Films that contain aluminium compared by density of states near the Fermi level, surface energy, mean nearest-neighbour distance and work function

We ran PBE calculations in GPAW 26.7.0 for 9 films that contain aluminium, and the table gives their density of states near the Fermi level, surface energy, mean nearest-neighbour distance and work function.

| crystal | crystal structure | film | DOS within 0.2 eV of the Fermi level (states/eV per atom) | surface energy (J/m²) | mean nearest-neighbour distance (Å) | work function (eV) |
|---|---|---|---|---|---|---|
| LiAl(110) | Fd-3m | 9.0 Å | 0.31 | 0.7 | 2.721 | 4.075 |
| AlCu(110) | P4/mmm | 10.3 Å | 0.38 | 1.1 | 2.602 | 4.516 |
| Al2Cu(101) | I4/mcm | 9.5 Å | 0.40 | 1.1 | 2.521 | 4.522 |
| Al5Ni(100) | C2/m | 20.0 Å | 0.40 | 0.8 | 2.619 | 4.086 |
| KLaAl8(010) | C2/m | 8.9 Å | 0.44 | 0.8 | 2.807 | 3.662 |
| Al6CuPt2(10-10) | P-3m1 | 3.6 Å | 0.63 | 1.5 | 2.448 | 4.211 |
| AlCo(110) | CsCl type | 6.0 Å | 0.90 | 2.2 | 2.446 | 4.811 |
| Al3Co2Ag2(010) | Cm | 5.7 Å | 0.95 | 1.6 | 2.446 | 4.109 |
| AlFe(110) | CsCl type | 4.1 Å | 0.98 | 1.7 | 2.571 | 4.379 |

- Of all entries, AlFe(110) has the highest density of states near the Fermi level (0.98 states/eV per atom) and LiAl(110) the lowest density of states near the Fermi level (0.31 states/eV per atom).
- There is a tendency for the density of states near the Fermi level to be higher in crystals whose surface energy is higher.
- AlCu(110) and KLaAl8(010) go against this. The surface energy is 1.1 J/m² for AlCu(110) and 0.8 J/m² for KLaAl8(010), while the density of states near the Fermi level is 0.38 states/eV per atom for AlCu(110) and 0.44 states/eV per atom for KLaAl8(010), so AlCu(110) has the lower density of states near the Fermi level despite its higher surface energy.